Calculated longitudinal speed of sound and Young's modulus for crystals that contain barium

For 18 crystals that contain barium, the longitudinal speed of sound and Young's modulus were calculated with PET-OMAD-S using UPET 0.3.1, and the results are collected in the table below.

```
crystal	longitudinal speed of sound (km/s)	Young's modulus (GPa)
Ba2ZrTiO6 (Fm-3m)	6.83	246.08
Ba2GaSbO6 (P4/mmm)	6.03	221.97
BaMg2P2 (P-3m1)	5.54	90.49
BaSr3F8 (Pm-3m)	4.87	80.31
BaAlSi (P-6m2)	4.87	84.92
BaAl4 (Fmmm)	4.87	66.74
BaSi2 (CdI2 type)	4.72	83.19
BaRh2P2 (I4/mmm)	4.67	124.80
BaGeF6 (R-3m)	4.24	64.92
BaSr3Br2N2 (Pm)	4.00	64.48
BaMg2Sb2 (P-3m1)	3.90	58.72
BaW2O6 (P-31m)	3.90	61.29
BaSrCl4 (P4/mmm)	3.86	31.70
Ba2TeS (P4/mmm)	3.61	50.31
BaSrTe2 (P4/mmm)	3.30	45.11
BaPb3Se4 (Pm-3m)	3.16	54.82
Ba5Ge3H (I4/mcm)	2.72	27.59
Ba3Li (Fm-3m)	1.79	8.74
```

At the top of the range for longitudinal speed of sound is Ba2ZrTiO6, with 6.83 km/s. At the bottom is Ba3Li, with 1.79 km/s. The longitudinal speed of sound and the Young's modulus broadly move together. A crystal with a higher longitudinal speed of sound will usually have a higher Young's modulus, though not always. The trend does not hold everywhere. Compare BaSr3F8 and BaRh2P2, with a longitudinal speed of sound of 4.87 km/s and 4.67 km/s respectively. Although BaSr3F8 has the higher longitudinal speed of sound, its Young's modulus of 80.31 GPa is lower than the 124.80 GPa found for BaRh2P2. Averaged over the 3 crystals that contain oxygen, the longitudinal speed of sound is 5.59 km/s. The remaining crystals average 4.01 km/s.